**Computed mean nearest-neighbour distance, minimum direct gap, ionisation energy and electron affinity of selected films with (110) faces**

For 8 films with (110) faces, mean nearest-neighbour distance, minimum direct gap, ionisation energy and electron affinity were computed at the PBEsol level using the unnamed code and are summarized in the table.

```json
[
  {"crystal": "In2SbAs(110)", "crystal structure": "–", "film": "9 Å, Sb at the surface", "mean nearest-neighbour distance (Å)": 2.650, "minimum direct gap (eV)": 0.61, "ionisation energy (eV)": 4.5, "electron affinity (eV)": 3.85},
  {"crystal": "SrCaTe2(110)", "crystal structure": "P4/mmm", "film": "16.2 Å", "mean nearest-neighbour distance (Å)": 3.181, "minimum direct gap (eV)": 1.59, "ionisation energy (eV)": 4.5, "electron affinity (eV)": 2.93},
  {"crystal": "InAs(110)", "crystal structure": "–", "film": "11 Å, As at the surface", "mean nearest-neighbour distance (Å)": 2.622, "minimum direct gap (eV)": 0.64, "ionisation energy (eV)": 4.9, "electron affinity (eV)": 4.23},
  {"crystal": "SrCl2(110)", "crystal structure": "fluorite", "film": "22.0 Å", "mean nearest-neighbour distance (Å)": 2.945, "minimum direct gap (eV)": 4.68, "ionisation energy (eV)": 6.2, "electron affinity (eV)": 1.47},
  {"crystal": "LiCl(110)", "crystal structure": "rock salt", "film": "19.7 Å", "mean nearest-neighbour distance (Å)": 2.466, "minimum direct gap (eV)": 5.20, "ionisation energy (eV)": 6.7, "electron affinity (eV)": 1.47},
  {"crystal": "YPO4(110)", "crystal structure": "I4_1/amd", "film": "9.7 Å", "mean nearest-neighbour distance (Å)": 1.670, "minimum direct gap (eV)": 4.87, "ionisation energy (eV)": 7.4, "electron affinity (eV)": 2.55},
  {"crystal": "SnO2(110)", "crystal structure": "Pbcn", "film": "3.7 Å", "mean nearest-neighbour distance (Å)": 1.978, "minimum direct gap (eV)": 1.71, "ionisation energy (eV)": 7.7, "electron affinity (eV)": 6.00},
  {"crystal": "K2SiF6(110)", "crystal structure": "Fm-3m", "film": "5.7 Å", "mean nearest-neighbour distance (Å)": 1.918, "minimum direct gap (eV)": 6.93, "ionisation energy (eV)": 8.3, "electron affinity (eV)": 1.34}
]
```

In most cases the minimum direct gap is smaller where the electron affinity is larger. SnO2(110) deviates from this trend: its electron affinity (6.00 eV) exceeds that of In2SbAs(110) (3.85 eV), yet its minimum direct gap (1.71 eV) is larger than that of In2SbAs(110) (0.61 eV). Among the listed crystals, electron affinity is largest for SnO2(110) (6.00 eV) and smallest for K2SiF6(110) (1.34 eV).